Calculated minimum direct gaps for crystals that contain zinc

The values in the table were obtained from r2SCANh calculations in VASP and cover the minimum direct gaps of 7 crystals that contain zinc. Structural relaxation had been carried out earlier with HSE06, and the relaxed structures were used as given. The mean atomic mass in the table was not a result of the calculations but followed from the formula of each crystal.

```
crystal    structure  mean atomic mass (u)  minimum direct gap (eV)
TiZnO3        I4/mcm                    32                     2.95
ZnO         wurtzite                    41                     2.10
MgZn2CdS4      I-42m                    49                     3.21
Zn2InCuS4      I-42m                    55                     1.91
ZnAg2SiS4        I-4                    55                     2.92
ZnGaAsS          R3m                    61                     1.94
ZnTe          P6_422                    96                     1.43
```

In this set, the minimum direct gap was largest for MgZn2CdS4, with 3.21 eV, and smallest for ZnTe, with 1.43 eV. The mean atomic mass and the minimum direct gap mostly ran in opposite directions: crystals with a higher mean atomic mass generally showed a smaller minimum direct gap. The tendency did not hold for MgZn2CdS4 and TiZnO3. Although the mean atomic mass of MgZn2CdS4 was higher (49 u, compared with 32 u), its minimum direct gap came out larger (3.21 eV, compared with 2.95 eV). These calculations did not show whether all of these crystals can be made, and some of them exist only on paper.